**Table: surface energy, band gap and ionisation energy of films with (11-20) faces**

This table covers 11 films with (11-20) faces. It shows surface energy, band gap and ionisation energy. These were computed with PBE, using CP2K.

| crystal | crystal structure | film | surface energy (J/m²) | band gap (eV) | ionisation energy (eV) |
|---|---|---|---|---|---|
| LiTaO3(11-20) | R3c | 7.8 Å | 1.3 | 3.08 | 7.1 |
| AlInO3(11-20) | R3m | 8.2 Å | 1.2 | 1.40 | 6.4 |
| Na2TaNbO6(11-20) | R-3 | 5.5 Å | 0.7 | 3.51 | 6.0 |
| ZnHgSe2(11-20) | R3m | 8.5 Å | 0.2 | 1.05 | 5.6 |
| InN(11-20) | wurtzite | 3.6 Å | 1.1 | 1.11 | 5.6 |
| KYS2(11-20) | R-3m | 4.1 Å | 0.5 | 3.04 | 5.4 |
| MgZnO2(11-20) | R-3m | 6.1 Å | 1.7 | 1.01 | 5.0 |
| AlInSbAs(11-20) | R3m | 6.5 Å | 0.4 | 0.22 | 5.0 |
| SiGe6C(11-20) | P3m1 | 3.9 Å | 0.6 | 0.51 | 4.8 |
| GeTe(11-20) | R3m | 4.2 Å | 0.2 | 0.55 | 4.6 |
| Y2ScInN4(11-20) | R-3m | 6.8 Å | 1.8 | 1.04 | 3.6 |

There is a tendency here. A larger band gap mostly means a higher ionisation energy. Y2ScInN4(11-20) and AlInSbAs(11-20) are one exception. The band gap of Y2ScInN4(11-20) is larger (1.04 eV against 0.22 eV). But its ionisation energy is lower (3.6 eV against 5.0 eV). Group the crystals. 4 of them contain oxygen, with a mean band gap of 2.25 eV. The others give a mean of 1.07 eV.